## Computed minimum direct gaps of crystals that contain barium

For 17 crystals that contain barium, the minimum direct gaps given here were obtained from calculations with HSE06, performed in VASP. The crystal structures used in these calculations had previously been relaxed with r2SCAN. Of the quantities listed, the mean atomic mass alone is taken from the formula and not from the calculations.

| crystal | structure | mean atomic mass (u) | minimum direct gap (eV) |
|---|---|---|---|
| Ba3ZrSn2O9 | P-3m1 | 59 | 4.75 |
| Ba2SnO4 | I4/mmm | 65 | 4.73 |
| BaTiO3 | Amm2 | 47 | 4.19 |
| BaCeO3 | Pnma | 65 | 4.15 |
| BaZrTiSnO6 | P4mm | 49 | 3.42 |
| BaTiO3 | cubic perovskite | 47 | 3.28 |
| BaTi2PbO6 | P4/mmm | 54 | 3.20 |
| Ba2ZrPbO6 | P4/mmm | 67 | 3.19 |
| BaCuF3 | cubic perovskite | 52 | 3.07 |
| Ba3SrNi4O8 | Imm2 | 54 | 2.94 |
| Ba4Y2ScAlSe10 | Cm | 88 | 2.55 |
| BaMg2As2 | I4/mmm | 67 | 1.78 |
| BaWSe4 | I4_1/a | 106 | 1.75 |
| BaSe3 | P4/mbm | 94 | 1.73 |
| BaZrS3 | cubic perovskite | 65 | 1.65 |
| BaZrSe3 | Pnma | 93 | 1.05 |
| BaSrSn | half-Heusler | 115 | 0.72 |

Among the crystals in the table, Ba3ZrSn2O9 has the largest minimum direct gap, at 4.75 eV, and BaSrSn has the smallest minimum direct gap, at 0.72 eV. The table shows a tendency for the mean atomic mass to decrease as the minimum direct gap increases, such that crystals with a larger minimum direct gap mostly have a lower mean atomic mass. A counterexample is provided by Ba3ZrSn2O9 and BaTiO3 (cubic perovskite). With a minimum direct gap of 4.75 eV, Ba3ZrSn2O9 exceeds the 3.28 eV of BaTiO3 (cubic perovskite) in this respect, yet its mean atomic mass is higher: 59 u, as opposed to 47 u for BaTiO3 (cubic perovskite). With minimum direct gaps of 1.78 eV and 1.75 eV, BaMg2As2 and BaWSe4 are nearly alike in this respect. Their mean atomic masses, however, are 67 u and 106 u respectively.